Fermi velocity, density of states near the Fermi level and mean nearest-neighbour distance computed for crystals of three elements

This file covers 8 crystals of three elements. Their Fermi velocity, density of states near the Fermi level and mean nearest-neighbour distance are results of calculations with WC in GPAW, not measured values.

```
crystal                mean Fermi velocity (×10⁵ m/s)  DOS within 0.2 eV of the Fermi level (states/eV per atom)  mean nearest-neighbour distance (Å)
TaPtSi (half-Heusler)                             2.7                                                      1.162                                2.581
HfWB (P3m1)                                       3.3                                                      0.798                                2.230
Ti2InW (P4/mmm)                                   3.4                                                      0.662                                2.760
TaMnN2 (P-6m2)                                    2.0                                                      0.493                                2.124
TiTaAl2 (I4/mmm)                                  3.9                                                      0.635                                2.805
AlFe2Si (Heusler)                                 3.2                                                      0.777                                2.414
ZrCu2Hg (Heusler)                                 5.6                                                      0.332                                2.737
NbNiSi (half-Heusler)                             3.2                                                      0.923                                2.434
```

In general, a higher Fermi velocity is accompanied by a larger mean nearest-neighbour distance, with some exceptions. HfWB and TaPtSi run against the tendency: with a Fermi velocity of 3.3 ×10⁵ m/s against 2.7 ×10⁵ m/s, HfWB has the higher Fermi velocity, whereas its mean nearest-neighbour distance, 2.230 Å against 2.581 Å, is smaller.